### Maximum atomic spin moments of crystals of space group P-4m2

We calculated the maximum atomic spin moments of 6 crystals of space group P-4m2 with r2SCAN+rVV10. The runs were done in VASP. The table shows the results. The structures come from an earlier relaxation with PBE. The column for mean atomic mass follows directly from each formula.

\begin{tabular}{lrr}
\hline
crystal & mean atomic mass (u) & max. spin moment of an atom (μB) \\
\hline
RbMnCuN2 & 46 & 3.4 \\
Fe2Co3Ni3 & 58 & 3.0 \\
FeCo3Ni3Ru & 64 & 3.0 \\
Co3Ni3Ru2 & 69 & 2.0 \\
RbVCuN2 & 46 & 1.1 \\
Hf2TiNbO8 & 52 & 0.4 \\
\hline
\end{tabular}

No clear tendency connects the maximum atomic spin moment with the mean atomic mass in these crystals. The maximum atomic spin moment is largest for RbMnCuN2 (3.4 μB) and smallest for Hf2TiNbO8 (0.4 μB). The 3 crystals that contain nickel have a mean maximum atomic spin moment of 2.7 μB. The others have a mean of 1.6 μB.